## Work function and density of states near the Fermi level computed for a set of films with (0001) faces

The work function and density of states near the Fermi level of 11 films with (0001) faces were computed at the LDA level with SIESTA. The table below collects the results. The geometries had been relaxed with a different method, PBEsol, prior to these calculations.

\begin{tabular}{lrrrr}
\hline
crystal & crystal structure & film & work function (eV) & DOS within 0.2 eV of the Fermi level (states/eV per atom) \\
\hline
IrRu(0001) & – & 9 Å, Ir at the surface & 5.6 & 0.9 \\
Ni3Sn(0001) & P6\_3/mmc & 4.2 Å & 4.8 & 1.4 \\
TaSiAs(0001) & – & 9 Å, As at the surface & 4.6 & 0.3 \\
Mn3Sn(0001) & P6\_3/mmc & 6.4 Å & 4.5 & 1.6 \\
NbSi2(0001) & P6\_222 & 4.4 Å & 4.3 & 0.7 \\
VSi2(0001) & P6\_222 & 10.6 Å & 4.2 & 0.9 \\
TaAlSi(0001) & – & 9 Å, Al at the surface & 4.1 & 0.5 \\
MgAl2(0001) & CdI2 type & 21.5 Å & 4.0 & 0.4 \\
TaSiSn(0001) & – & 9 Å, Sn at the surface & 3.9 & 0.7 \\
TiW2(0001) & CdI2 type & 16.5 Å & 3.8 & 1.0 \\
Y(0001) & hcp & 11.1 Å & 2.7 & 2.2 \\
\hline
\end{tabular}

In these results, density of states near the Fermi level and work function did not appear to be related in any clear way. The 3 crystals that contain tantalum had a mean density of states near the Fermi level of 0.5 states/eV per atom, the others one of 1.1 states/eV per atom.